**Calculated mean nearest-neighbour distance and lattice parameter c of crystals of space group P6_3mc that contain nickel**

For this report I calculated the mean nearest-neighbour distance and lattice parameter c of 7 crystals of space group P6_3mc that contain nickel, using PET-OMat-S in UPET 0.3.1, and the results are gathered in the table below.

```
crystal   mean nearest-neighbour distance (Å)  c (Å)
La4NiS6O                               2.5190  6.794
ZrNiGe                                 2.5193  6.566
HfNiGe                                 2.5055  6.491
La7Ni3                                 2.9016  6.466
NbNiGe                                 2.4905  6.028
TaNiGe                                 2.4877  5.969
BaNiO3                                 2.0785  4.835
```

The lattice parameter c is largest for La4NiS6O, at 6.794 Å, and smallest for BaNiO3, at 4.835 Å. Crystals whose mean nearest-neighbour distance is larger mostly turn out to have a larger lattice parameter c as well. One exception concerns La7Ni3 and La4NiS6O. The mean nearest-neighbour distance is larger for La7Ni3 (2.9016 Å) than for La4NiS6O (2.5190 Å), while the lattice parameter c of La7Ni3, at 6.466 Å, is smaller than that of La4NiS6O, at 6.794 Å.